Point defects in crystals that contain nitrogen: distance to the site's neighbours, density of states near the Fermi level and change in volume per atom

Calculations with PBEsol in VASP gave the distance to the site's neighbours, density of states near the Fermi level and change in volume per atom of 10 point defects in crystals that contain nitrogen. The table below shows the results.

```
crystal    crystal structure                      defect  mean distance to neighbours (Å)  DOS within 0.4 eV of the Fermi level (states/eV per atom)  change in volume (%)
ScTaN2              P6_3/mmc  Sb-doped, cell of 32 atoms                           2.2875                                                       0.06                  2.08
TaNb3N4                 Imm2                    16.7% Bi                           2.4155                                                       0.19                  5.06
ZrHfCN                   R3m                    12.5% Pb                           2.4571                                                       0.25                  2.20
Zr2CN                   R-3m  Ti-doped, cell of 28 atoms                           2.2487                                                       0.26                 -1.38
Hf4CN3                  C2/m                      25% Zr                           2.2911                                                       0.27                  1.08
TaMoN2                 P-3m1  Mn-doped, cell of 36 atoms                           2.1765                                                       0.36                 -0.26
Hf2Ti3N5                Immm                      10% Se                           2.4560                                                       0.39                  7.07
Ti4Al2CN               P-3m1                      25% Ga                           2.8941                                                       0.42                 -0.48
WN                   WC type   P-doped, cell of 36 atoms                           2.3273                                                       0.49                  2.57
Zr2HfTiN2               Amm2   B-doped, cell of 24 atoms                           2.2900                                                       0.53                  1.80
```

Knowing the density of states near the Fermi level of a crystal in this table says little about its distance to the site's neighbours. Averaged over the 3 crystals that contain titanium, the density of states near the Fermi level is 0.45 states/eV per atom. Averaged over the others, it is 0.27 states/eV per atom. Among these crystals, the density of states near the Fermi level is highest for B-doped Zr2HfTiN2 and lowest for Sb-doped ScTaN2. The values are 0.53 states/eV per atom and 0.06 states/eV per atom.